Calculated values of band gaps follow for 18 crystals that contain oxygen. Method: LDA. Program: Quantum ESPRESSO 7.5. The structures had been relaxed beforehand with r2SCAN. Mean atomic mass is taken from the formula rather than calculated.

```
crystal            structure  mean atomic mass (u)  band gap (eV)
SrHfAl2O6                R32                 41.61           3.78
SrZrO3      cubic perovskite                 45.37           3.25
CaZrO3      cubic perovskite                 35.86           3.23
Sr2ZrO4               I4/mmm                 47.21           3.14
Ca2ZrPbO6              Fm-3m                 47.46           2.81
LaYMgO4                 I4mm                 45.16           2.68
Sr2ZrTiO6             P4/mmm                 41.03           2.30
Sr2Ti3PbO9            P4/mmm                 44.67           1.81
GeO2                  rutile                 34.88           1.66
AlBiO3      cubic perovskite                 56.79           1.52
LaCrO3                  R-3c                 47.78           1.12
ScInCd2O5           P6_3/mmc                 51.62           0.83
HfTa2VO8                C222                 59.94           0.00
Ba2TaRuO6             P4/mmm                 65.27           0.00
BaSrTiNbO6              Pmmm                 46.17           0.00
HfVIr2O8                C222                 61.82           0.00
In6O                    R-3m                100.70           0.00
BaLa2FeO6                R-3                 56.70           0.00
```

For AlBiO3 and BaLa2FeO6 the mean atomic mass is nearly equal, 56.79 u against 56.70 u, whilst the band gap is 1.52 eV against 0.00 eV. A higher mean atomic mass tends to go with a smaller band gap, though not in every case.

SrZrO3 goes against this. Its mean atomic mass is higher than that of GeO2 (45.37 u against 34.88 u), yet its band gap is larger (3.25 eV against 1.66 eV). A further exception is AlBiO3 against BaSrTiNbO6. Its mean atomic mass is higher, 56.79 u to 46.17 u, but its band gap, 1.52 eV, is larger than the 0.00 eV of BaSrTiNbO6. Mean band gap: 2.95 eV for the 5 crystals that contain zirconium, 1.03 eV for the rest.

Measured band gaps are usually larger than those from LDA. These calculations say nothing about whether each crystal can be made. Some have only ever existed on paper.